## Crystals of space group P-6: elastic constant C33 and bulk modulus

Here are 9 crystals of space group P-6. We calculated their elastic constant C33 and bulk modulus with PET-OMAD-S, using UPET.

```
crystal       C33 (GPa)  bulk modulus (GPa)
Hf3Sn3N8            240               117.1
Hf3Ge3N8            284               140.5
Hf3Si3N8            350               150.6
ZrPd12Si3Ge2        157               165.0
Pd4SiGe             183               175.9
TaVMoP3             418               197.3
TaWMoP3             428               217.9
TaReMoP3            405               222.6
TaNb2V3C6           566               255.7
```

Which crystal has the highest bulk modulus? That's TaNb2V3C6, at 255.7 GPa. The lowest belongs to Hf3Sn3N8, at 117.1 GPa. Put the elastic constant C33 next to the bulk modulus. Mostly, when one goes up, so does the other. Here's an exception. The elastic constant C33 of Hf3Sn3N8, 240 GPa, is higher than the 157 GPa of ZrPd12Si3Ge2. Even so, the bulk modulus of Hf3Sn3N8 is lower: 117.1 GPa, where ZrPd12Si3Ge2 has 165.0 GPa. In the series Hf3Si3N8 150.6 GPa, Hf3Ge3N8 140.5 GPa, Hf3Sn3N8 117.1 GPa, only one element changes, going down the group. And the bulk modulus drops every step of the way. Average the bulk modulus over the 4 crystals that contain tantalum. You get 223.4 GPa. Over the rest, 149.8 GPa.